**Results for crystals that contain antimony: bulk modulus, elastic constant C13 and band gap**

The table lists the bulk modulus, elastic constant C13 and band gap of 10 crystals that contain antimony, which we calculate with HSE06 in the unnamed plane-wave code.

```
crystal      structure  bulk modulus (GPa)  C13 (GPa)  band gap (eV)
BaSr2CaSb2O       I4mm                  36         21            1.5
BaCa3Sb2O         I4mm                  38         24            1.4
BaSr3Sb2O         I4mm                  39         21            1.4
Sr2NiCuSb2       P-6m2                  55         25            0.0
Al2GaSbAs2        P3m1                  66         33            0.7
InSb2BrO4       P4/mmm                  83         35            1.8
GaB2SbAs2         P3m1                  99         38            1.0
AlB2SbAs2         P3m1                  99         41            1.0
AlB2SbP2          P3m1                 112         46            1.0
Ba2AgSbO6         I4/m                 112         78            2.1
```

The bulk modulus tends to rise with the elastic constant C13: where the elastic constant C13 is higher, the bulk modulus is mostly higher too. BaCa3Sb2O and BaSr3Sb2O go against this tendency. The elastic constant C13 of BaCa3Sb2O is higher (24 GPa against 21 GPa), yet its bulk modulus is lower (38 GPa against 39 GPa). Averaged over the 3 crystals that contain strontium, the bulk modulus is 43 GPa, against 87 GPa for the remaining crystals.